The table below lists the mean nearest-neighbour distance, surface energy and density of states near the Fermi level of 17 films with (010) faces. All values were calculated with PBEsol in VASP.

\begin{tabular}{lrrrrr}
\hline
crystal & crystal structure & film & mean nearest-neighbour distance (Å) & surface energy (J/m²) & DOS within 0.2 eV of the Fermi level (states/eV per atom) \\
\hline
MnW(010) & Cmmm & 6.4 Å & 2.53 & 3.191 & 1.129 \\
MnMo(010) & Cmmm & 12.7 Å & 2.54 & 2.884 & 1.127 \\
TiNbAl6(010) & C2/m & 3.8 Å & 2.65 & 2.061 & 0.955 \\
Hf4CN(010) & Cmmm & 3.8 Å & 2.20 & 2.339 & 0.918 \\
HfTiC(010) & Cmmm & 7.6 Å & 2.15 & 2.715 & 0.898 \\
AgAuPt2(010) & C2/m & 7.0 Å & 2.69 & 1.807 & 0.812 \\
Ti2SiGe(010) & C2/m & 7.3 Å & 2.61 & 1.807 & 0.756 \\
RhIrO4(010) & Cmmm & 9.5 Å & 1.95 & 1.363 & 0.693 \\
TiSiGe(010) & Fdd2 & 10.8 Å & 2.57 & 1.951 & 0.664 \\
MoP2(010) & Cmc2\_1 & 5.6 Å & 2.28 & 1.564 & 0.609 \\
TiPdSi2(010) & Pmc2\_1 & 14.3 Å & 2.43 & 1.569 & 0.591 \\
NiCu5(010) & C2/m & 3.8 Å & 2.42 & 1.962 & 0.568 \\
TiRuO4(010) & Cmmm & 9.9 Å & 1.90 & 0.754 & 0.543 \\
TcO2(010) & P2\_1/c & 9.5 Å & 1.92 & 1.819 & 0.537 \\
NiP(010) & Pbca & 10.3 Å & 2.20 & 1.086 & 0.488 \\
Li2RuSb2(010) & Cmcm & 14.0 Å & 2.73 & 0.176 & 0.430 \\
NiPdSi2(010) & Pmmn & 6.6 Å & 2.35 & 1.550 & 0.309 \\
\hline
\end{tabular}

When the crystals are compared, those with a higher density of states near the Fermi level usually also show a higher surface energy, though there may be exceptions. An exception is RhIrO4(010): its density of states near the Fermi level is higher than that of TcO2(010) (0.693 states/eV per atom against 0.537 states/eV per atom), yet its surface energy is lower (1.363 J/m² against 1.819 J/m²). If the table is split, the 3 crystals that contain nickel give a mean density of states near the Fermi level of 0.455 states/eV per atom, and the remaining crystals give 0.762 states/eV per atom. The density of states near the Fermi level ranges from 0.309 states/eV per atom for NiPdSi2(010) up to 1.129 states/eV per atom for MnW(010).